**Results of a calculation of density of states near the Fermi level, density and lattice parameter a for crystals of space group Imm2 that contain carbon**

The table below lists the density of states near the Fermi level, density and lattice parameter a of 8 crystals of space group Imm2 that contain carbon, all of which were calculated with PBE in VASP.

```
crystal,DOS within 0.2 eV of the Fermi level (states/eV per atom),density (g/cm³),a (Å)
Si2C,0.1,2.9,3.22
TiTa3NbC5,0.3,11.2,3.15
TaNbWC3,0.4,12.4,3.14
TaNbVC3,0.5,9.4,3.11
TaVWC3,0.5,12.1,3.08
Nb2CS,0.2,7.0,3.07
HfSi2C3,0.3,6.1,2.85
Si3C2,0.1,2.9,2.85
```

- On the whole, the density of states near the Fermi level is higher where the density is higher, even if not every pair of crystals follows this pattern.
- Not all crystals follow the trend, as TaNbWC3 and TaNbVC3 show. The density is higher for TaNbWC3 (12.4 g/cm³ versus 9.4 g/cm³), but the density of states near the Fermi level of TaNbWC3, 0.4 states/eV per atom, is lower than that of TaNbVC3, 0.5 states/eV per atom.
- The 4 crystals that contain tantalum have a mean density of states near the Fermi level of 0.4 states/eV per atom, while the remaining crystals average 0.2 states/eV per atom.